**Results for crystals that contain oxygen: minimum direct gap and density**

Listed below are the minimum direct gap and density of 9 crystals that contain oxygen. All values were calculated at the vdW-DF3-opt2 level, with Quantum ESPRESSO used throughout.

<table>
<tr><th>crystal</th><th>structure</th><th>minimum direct gap (eV)</th><th>density (g/cm³)</th></tr>
<tr><td>H4CN2O</td><td>P2_12_12</td><td>5.247</td><td>1.514</td></tr>
<tr><td>LiIO3</td><td>P6_3</td><td>3.268</td><td>4.697</td></tr>
<tr><td>TiGeN2O</td><td>Cc</td><td>2.750</td><td>3.540</td></tr>
<tr><td>LiNbO3</td><td>P4mm</td><td>2.626</td><td>3.904</td></tr>
<tr><td>Li2Ga2TeO3</td><td>C2</td><td>1.866</td><td>3.959</td></tr>
<tr><td>GaInO3</td><td>P6_3/mmc</td><td>1.631</td><td>6.607</td></tr>
<tr><td>BiO2</td><td>C2/c</td><td>1.176</td><td>9.308</td></tr>
<tr><td>Cu2O</td><td>Cmcm</td><td>1.000</td><td>6.076</td></tr>
<tr><td>InAgO2</td><td>P6_3/mmc</td><td>0.958</td><td>7.103</td></tr>
</table>

A larger minimum direct gap is, in most cases, accompanied by a lower density. Not every pair fits. For LiIO3 the minimum direct gap is 3.268 eV and the density is 4.697 g/cm³. For LiNbO3 they are 2.626 eV and 3.904 g/cm³. The density of LiIO3 is higher, although its minimum direct gap is larger. The density ranges from 1.514 g/cm³ for H4CN2O to 9.308 g/cm³ for BiO2.